### Calculated values of density and formation energy for crystals of space group P3m1

Calculations with PBEsol in VASP were carried out for 11 crystals of space group P3m1. The resulting density and formation energy are summarized in the table. The synthesizability of these crystals is not addressed by calculations of this kind, and some are known only on paper.

| crystal | density (g/cm³) | formation energy (eV/atom) |
|---|---|---|
| HfGe3Pb5C3 | 9.14 | 0.98 |
| Ta4Ge2SnC3 | 10.09 | 0.34 |
| AuAsTe2 | 7.17 | 0.13 |
| Ga2SbAs | 5.45 | -0.17 |
| Ga3AsN4 | 5.70 | -0.17 |
| AlGa3In2As6 | 5.16 | -0.26 |
| Co6Ni2SiGe3 | 9.04 | -0.29 |
| ScIn5N6 | 6.37 | -0.32 |
| Al8AsP7 | 2.54 | -0.55 |
| Al2GaInN4 | 5.14 | -0.84 |
| Ca2PCl | 2.20 | -1.66 |

The formation energy is highest for HfGe3Pb5C3 (0.98 eV/atom) and lowest for Ca2PCl (-1.66 eV/atom). Crystals with a higher density tend to have a higher formation energy as well. One deviation is seen for Co6Ni2SiGe3 compared with Ga2SbAs: the density is higher for Co6Ni2SiGe3 (9.04 g/cm³) than for Ga2SbAs (5.45 g/cm³), whereas the formation energy of Co6Ni2SiGe3 (-0.29 eV/atom) is lower than that of Ga2SbAs (-0.17 eV/atom).